For 13 crystals of three elements, the Poisson's ratio, bulk modulus and maximum zone-centre phonon frequency without LO shift shown below come from calculations with PET-OMAD-S+D3(BJ), run in UPET.

```
crystal                Poisson's ratio  bulk modulus (GPa)  max. phonon at Γ, no LO shift (cm⁻¹)
MgCdCl4 (C2/m)                  0.2756                25.4                                304.06
CuSbTe2 (Pnma)                  0.3569                46.0                                209.63
InSb3S6 (R3m)                   0.2915                47.6                                303.79
ZnHg2Te3 (Imm2)                 0.3730                48.3                                189.90
BiSbSe3 (R3m)                   0.2837                49.4                                199.58
ZnCd3Se4 (P2_1)                 0.3731                58.2                                221.84
Ga5As2P3 (Imm2)                 0.2692                78.1                                383.38
Al2AsP (P-4m2)                  0.2933                79.6                                424.22
HfRhAs (half-Heusler)           0.3479               175.6                                213.57
TiSiC2 (P3m1)                   0.3135               188.8                                839.34
In2BN3 (Cmc2_1)                 0.2896               193.7                                873.59
ScInN2 (P4/mmm)                 0.2371               199.5                                535.62
Sc5AlN6 (C2/m)                  0.1938               219.7                                715.89
```

In2BN3 tops the list for maximum zone-centre phonon frequency without LO shift with 873.59 cm⁻¹, while ZnHg2Te3 comes last with 189.90 cm⁻¹. By and large, the higher the maximum zone-centre phonon frequency without LO shift, the higher the bulk modulus. MgCdCl4 and BiSbSe3 go against this tendency. MgCdCl4 has the higher maximum zone-centre phonon frequency without LO shift (304.06 cm⁻¹ against 199.58 cm⁻¹), yet its bulk modulus is lower than that of BiSbSe3: 25.4 GPa compared with 49.4 GPa.